## Ionisation energy, minimum direct gap and mean nearest-neighbour distance in films with (10-10) faces

Here we look at 12 films with (10-10) faces. The table shows their ionisation energy, minimum direct gap and mean nearest-neighbour distance. We calculated these values with LDA, using GPAW 26.7.0.

| crystal | crystal structure | film | ionisation energy (eV) | minimum direct gap (eV) | mean nearest-neighbour distance (Å) |
|---|---|---|---|---|---|
| Cd3Te2Se(10-10) | – | 12 Å, Se at the surface | 5.721 | 1.0 | 2.66 |
| Cd3Te2S(10-10) | – | 12 Å, S at the surface | 5.731 | 0.9 | 2.61 |
| CdSe(10-10) | wurtzite | 11.1 Å | 5.793 | 1.0 | 2.55 |
| Cd3Se2S(10-10) | – | 11 Å, S at the surface | 5.974 | 1.1 | 2.50 |
| InP(10-10) | wurtzite | 10.7 Å | 5.279 | 1.0 | 2.48 |
| Al4SbAs3(10-10) | – | 14 Å, Sb at the surface | 4.646 | 0.8 | 2.45 |
| AlAs(10-10) | wurtzite | 6.9 Å | 5.583 | 1.7 | 2.39 |
| MgS(10-10) | wurtzite | 10.5 Å | 6.575 | 3.2 | 2.37 |
| AlP(10-10) | wurtzite | 10.0 Å | 5.845 | 1.8 | 2.31 |
| GeS2(10-10) | P3_221 | 11.5 Å | 6.308 | 1.8 | 2.21 |
| Cs2ZrF6(10-10) | P-3m1 | 16.1 Å | 7.619 | 6.9 | 2.20 |
| B6AsP2N3(10-10) | P31m | 13.0 Å | 4.421 | 0.3 | 1.64 |

The minimum direct gap and the ionisation energy tend to move together. Where the minimum direct gap is larger, the ionisation energy is usually higher too. A few crystals may not follow this. The trend has exceptions, and AlAs(10-10) and CdSe(10-10) are one example. AlAs(10-10) has a larger minimum direct gap than CdSe(10-10) (1.7 eV versus 1.0 eV). Still, the ionisation energy of AlAs(10-10) is lower (5.583 eV versus 5.793 eV). The minimum direct gap is largest for Cs2ZrF6(10-10). Its value is 6.9 eV. The minimum direct gap is smallest for B6AsP2N3(10-10). Its value is 0.3 eV.